## Computed mean nearest-neighbour distance and density of states near the Fermi level for crystals that contain silicon

The following table gives calculated values for 9 crystals that contain silicon. The mean nearest-neighbour distance and density of states near the Fermi level were computed with PBEsol, and all runs were performed with the unnamed code.

| crystal | mean nearest-neighbour distance (Å) | DOS within 0.2 eV of the Fermi level (states/eV per atom) |
|---|---|---|
| Ti2NiIrSi4 (Pm) | 2.3895 | 0.5 |
| NiIr2Si6 (I4/mmm) | 2.3977 | 0.3 |
| DyFe2Si2 (I4/mmm) | 2.3996 | 1.6 |
| Si2GeSn (P-6m2) | 2.4520 | 0.1 |
| PdSi2 (fluorite) | 2.4907 | 0.3 |
| ThCu2Si2 (I4/mmm) | 2.5316 | 0.3 |
| LiAlSi (P4/nmm) | 2.5787 | 0.2 |
| SiSnS (P4/nmm) | 2.6301 | 0.3 |
| LaZnSi (P6_3/mmc) | 2.6849 | 0.8 |

The data do not show any evident connection between the mean nearest-neighbour distance and the density of states near the Fermi level. Ti2NiIrSi4 and DyFe2Si2 show that a similar mean nearest-neighbour distance need not imply a similar density of states near the Fermi level: their mean nearest-neighbour distances are 2.3895 Å and 2.3996 Å, their densities of states near the Fermi level 0.5 states/eV per atom and 1.6 states/eV per atom.